We calculated the formation energy, effective electron mass and lattice parameter a of 12 crystals of space group Fm-3m that contain oxygen. The method was PBEsol, and the program was Quantum ESPRESSO 7.5. The results are in the table.

```
crystal	formation energy (eV/atom)	electron mass (mₑ)	a (Å)
Sr2HfPbO6	-2.538	0.32	8.3125
Ba2TiPbO6	-2.505	0.37	8.2412
Ba2ScTaO6	-3.299	0.55	8.1896
BaCaSn2O6	-2.226	0.19	8.1551
Ba2HfTiO6	-3.351	0.64	8.1329
LaPb2PO6	-2.019	0.31	8.0845
Ca2TiPbO6	-2.352	0.39	8.0242
ScTaGe2O6	-2.056	0.28	7.9702
Ca2ZrTiO6	-3.205	0.57	7.9373
SrTi2SnO6	-2.789	0.58	7.7936
NbVAg2O6	-1.687	0.28	7.6852
CaTi2GeO6	-2.648	0.56	7.6826
```

The largest lattice parameter a belonged to Sr2HfPbO6. It came to 8.3125 Å. The smallest belonged to CaTi2GeO6, at 7.6826 Å. Knowing the effective electron mass did not help to predict the lattice parameter a here. The two were not clearly related. The 4 crystals that contain barium had a mean lattice parameter a of 8.1797 Å. The others averaged 7.9363 Å.